A table of maximum atomic spin moment and maximum gap near the Fermi level for point defects in crystals that contain oxygen

I calculated the maximum atomic spin moment and maximum gap near the Fermi level of 8 point defects in crystals that contain oxygen with PBE. The program used was SIESTA. The results are collected in the table.

| crystal | crystal structure | defect | max. spin moment of an atom (μB) | max. gap near the Fermi level (eV) |
|---|---|---|---|---|
| VO | R-3m | Mo-doped, cell of 32 atoms | 2.208 | 0.35 |
| Na5MnO4 | Pmn2_1 | 6.25% N | 3.410 | 0.50 |
| Ta2O5 | Cmmm | 2% N | 0.653 | 1.10 |
| SnP2O7 | P-1 | As-doped, cell of 40 atoms | 0.783 | 1.16 |
| Sc2P3H3O9 | P6_3/m | H vacancy, cell of 33 atoms | 0.589 | 1.68 |
| Mg6ZnO7 | R-3m | 4.76% N | 0.614 | 2.46 |
| ScB3O6 | C2 | Pb-doped, cell of 40 atoms | 0.252 | 3.12 |
| Zr3HfO8 | Amm2 | Nb-doped, cell of 24 atoms | 0.764 | 3.27 |

Among these crystals, the maximum gap near the Fermi level is largest for Nb-doped Zr3HfO8, with 3.27 eV. It is smallest for Mo-doped VO, with 0.35 eV. The columns for maximum atomic spin moment and maximum gap near the Fermi level show a trend. The maximum gap near the Fermi level mostly decreases as the maximum atomic spin moment increases. The trend does not hold for Nb-doped Zr3HfO8 and the H vacancy in Sc2P3H3O9. Nb-doped Zr3HfO8 has a maximum atomic spin moment of 0.764 μB, while the H vacancy in Sc2P3H3O9 has 0.589 μB. However, Nb-doped Zr3HfO8 has a maximum gap near the Fermi level of 3.27 eV, which is larger than the 1.68 eV of the H vacancy in Sc2P3H3O9.